In this experiment 12 crystals of three elements were calculated with LDA in VASP, and their mean nearest-neighbour distance and density of states near the Fermi level are set out below.

| crystal | mean nearest-neighbour distance (Å) | DOS within 0.2 eV of the Fermi level (states/eV per atom) |
|---|---|---|
| VMoC (I-4m2) | 1.9866 | 0.690 |
| Mg4As2Se (P4/mmm) | 2.6567 | 0.408 |
| CrNiAs (P-62m) | 2.3115 | 0.939 |
| ZnCuO2 (P-4m2) | 1.9226 | 0.587 |
| Ti2CN (Pmmn) | 2.0999 | 0.281 |
| FeHO2 (Cmcm) | 1.5445 | 0.683 |
| LaSc3B (Pm-3m) | 2.5681 | 1.401 |
| Cu2AsBr (R3m) | 2.3016 | 0.342 |
| TiTaC2 (P4/mmm) | 2.1718 | 0.293 |
| TiTa3N4 (P-6m2) | 2.1727 | 0.457 |
| LaAlGe (I4_1md) | 2.7047 | 0.177 |
| RuWSi4 (C2/m) | 2.5496 | 0.335 |

The density of states near the Fermi level and the mean nearest-neighbour distance show no evident connection here.